Films that contain palladium and their calculated density of states near the Fermi level, mean nearest-neighbour distance and maximum atomic spin moment

Using the unnamed code with PBEsol, the density of states near the Fermi level, mean nearest-neighbour distance and maximum atomic spin moment were calculated for 13 films that contain palladium, and the results are collected below.

```
crystal              crystal structure                     film  DOS within 0.2 eV of the Fermi level (states/eV per atom)  mean nearest-neighbour distance (Å)  max. spin moment of an atom (μB)
Co2Ni3Pd(100)                        –   8 Å, Co at the surface                                                      1.309                                 2.38                               1.9
NiAuPd2(110)                         –   8 Å, Au at the surface                                                      1.376                                 2.59                               0.8
Hf2Mn5Pd3Ge5(10-10)                  –  10 Å, Hf at the surface                                                      0.701                                 2.58                               3.2
InCo3Ni3Pd2(11-20)                   –   8 Å, In at the surface                                                      1.239                                 2.40                               1.8
Ni5Pd3Pt2(110)                       –   9 Å, Pt at the surface                                                      1.622                                 2.56                               0.8
Fe3NiPdPt(010)                    Amm2                    7.4 Å                                                      0.911                                 2.48                               3.0
CoNiPd2(110)                      Pmm2                    8.5 Å                                                      1.190                                 2.47                               2.0
Ni4Pd(10-11)                      R-3m                    4.4 Å                                                      1.794                                 2.36                               0.9
Mn2FeCuPd2Si2(110)                   –   8 Å, Cu at the surface                                                      0.498                                 2.47                               3.8
Co3PdRu3Si3Ge2(100)                  –  14 Å, Pd at the surface                                                      0.778                                 2.34                               1.2
Co4Pd3(100)                       C2/m                   10.4 Å                                                      1.074                                 2.46                               1.9
Co4Pd2Pt(100)                        –  10 Å, Pt at the surface                                                      1.092                                 2.46                               1.9
Co3Ni3Pd2Pt(11-20)                   –   8 Å, Pt at the surface                                                      1.256                                 2.40                               2.0
```

As a rule, though not without exception, the crystals with a larger maximum atomic spin moment show a lower density of states near the Fermi level. The tendency does not hold for Co3Ni3Pd2Pt(11-20) compared with Co3PdRu3Si3Ge2(100). Although the maximum atomic spin moment of Co3Ni3Pd2Pt(11-20) is larger, 2.0 μB as opposed to 1.2 μB, its density of states near the Fermi level of 1.256 states/eV per atom is higher than the 0.778 states/eV per atom of Co3PdRu3Si3Ge2(100).